# How crystals that contain oxygen compare in band gaps

None of the numbers below were measured. The band gaps of these 13 crystals that contain oxygen were calculated with LDA (VWN) in FLEUR. The crystal structures were relaxed beforehand with r2SCAN, a different method from the one used for these values. Mean atomic masses need no calculations of this kind, since the formula fixes them. Keep in mind that LDA (VWN) tends to give band gaps smaller than those found in measurements.

```
crystal                    mean atomic mass (u)  band gap (eV)
RuSiO4 (Cmmm)                             32.19           0.00
NaNbO3 (R3m)                              32.78           2.37
NbO2F (P4/mmm)                            35.98           0.93
KScRu2O6 (P4/mmm)                         38.22           0.00
ZrO2 (P2_1/c)                             41.07           3.53
BaScO3 (cubic perovskite)                 46.06           0.00
YCuO2 (P6_3/mmc)                          46.11           2.67
KWO3 (cubic perovskite)                   54.19           0.00
La2MgHfO6 (R-3)                           57.66           4.19
RbTaO3 (cubic perovskite)                 62.88           1.99
Hf3SnO8 (Cmmm)                            65.18           1.94
Cd3SeO2 (P-3m1)                           74.70           0.00
BaPbO3 (cubic perovskite)                 78.51           0.00
```

A similar mean atomic mass does not guarantee a similar band gap. BaScO3 and YCuO2 are close in mean atomic mass (46.06 u and 46.11 u) yet differ clearly in band gap (0.00 eV and 2.67 eV). Knowing the mean atomic mass of a crystal here tells you little about its band gap.